### Change in volume per atom and distance to the site's neighbours of point defects in crystals that contain oxygen

The table below covers 7 point defects in crystals that contain oxygen. The change in volume per atom and distance to the site's neighbours in it were calculated with r2SCAN, using VASP.

| crystal | crystal structure | defect | change in volume (%) | mean distance to neighbours (Å) |
|---|---|---|---|---|
| NiO | rock salt | In-doped, cell of 32 atoms | 2.55 | 2.16 |
| WO3 | P-42_1m | 25% Ta | 1.86 | 1.96 |
| Y2O3 | P-3m1 | 16.7% N | 1.59 | 2.58 |
| RuO2 | rutile | N-doped, cell of 24 atoms | 0.35 | 1.89 |
| ZnO | rock salt | 12.5% N | −0.14 | 2.10 |
| MgZn2O3 | P2_1/m | Li-doped, cell of 24 atoms | −1.01 | 2.15 |
| BiVO4 | I4_1/amd | Cd-doped, cell of 36 atoms | −2.27 | 2.45 |

Knowing the distance to the site's neighbours of a crystal in this table doesn't really tell you much about its change in volume per atom. For change in volume per atom, the two ends are In-doped NiO at 2.55 % and Cd-doped BiVO4 at −2.27 %.